### Computed minimum direct gap and density for crystals that contain arsenic

The table below lists the minimum direct gap and density of 7 crystals that contain arsenic, calculated at the AM05 level with SIESTA 5.4.2.

| crystal | minimum direct gap (eV) | density (g/cm³) |
|---|---|---|
| As2O3 (P-3m1) | 1.524 | 5.60 |
| In4AsP3 (P-4m2) | 0.378 | 4.89 |
| GaIn3AsP3 (Pmm2) | 0.446 | 4.79 |
| AlGaSbAs (P3m1) | 0.373 | 4.67 |
| AlGa4As2P3 (R3m) | 1.245 | 4.21 |
| Al2GaAsP2 (Cm) | 1.378 | 3.35 |
| RbMg4As2P (P4/mmm) | 1.448 | 2.94 |

The highest density in the table is found for As2O3, at 5.60 g/cm³, and the lowest for RbMg4As2P, at 2.94 g/cm³. The data do not reveal a clear dependence of the density on the minimum direct gap.